## Calculated maximum gap near the Fermi level, distance to the site's neighbours and change in volume per atom for point defects in crystals that contain germanium

For 13 point defects in crystals that contain germanium, the maximum gap near the Fermi level, distance to the site's neighbours and change in volume per atom were calculated with PBEsol using the unnamed plane-wave code, and the results are collected in the table below.

```
crystal    crystal structure                                                               defect  max. gap near the Fermi level (eV)  mean distance to neighbours (Å)  change in volume (%)
La2MgGeO6                R-3                                           Si-doped, cell of 40 atoms                                4.31                           1.8087                  -1.5
MgCoGeO4                Imma                                           Al-doped, cell of 28 atoms                                0.57                           1.9365                  -1.4
Si7Ge                   Pmm2                                            P-doped, cell of 32 atoms                                0.35                           2.3319                  -1.2
Mg2HfGeO6                 R3                                           Ga-doped, cell of 40 atoms                                3.90                           2.0184                  -1.2
Si9Ge5                   R3m                                            P-doped, cell of 42 atoms                                0.43                           2.3812                  -0.6
Si2Ge                     Cm                                                             6.25% Ga                                0.38                           2.3871                   0.0
SiGe4                   R-3m                                           Al-doped, cell of 70 atoms                                0.24                           2.4564                   0.3
Ge                  P4_32_12                                           Se-doped, cell of 48 atoms                                0.25                           2.6302                   0.6
SiGe                      Cm  Sb-doped, −1% biaxial strain in the (10-10) plane, cell of 54 atoms                                0.25                           2.5747                   0.7
Ge3N4                 P6_3/m                                           Li-doped, cell of 42 atoms                                1.68                           1.9015                   0.9
Al2SiGeO7                 Cm                                                              3.57% F                                2.24                           1.6887                   2.0
GeBi2O5               Cmc2_1                                           Sb-doped, cell of 32 atoms                                1.26                           1.9927                   3.0
GeO2                P4_12_12                                           Sn-doped, cell of 24 atoms                                3.05                           1.9474                   3.4
```

The change in volume per atom and the maximum gap near the Fermi level do not appear to be related in any consistent way here. In terms of change in volume per atom, Sn-doped GeO2 (3.4 %) and Si-doped La2MgGeO6 (-1.5 %) mark the two ends of the range.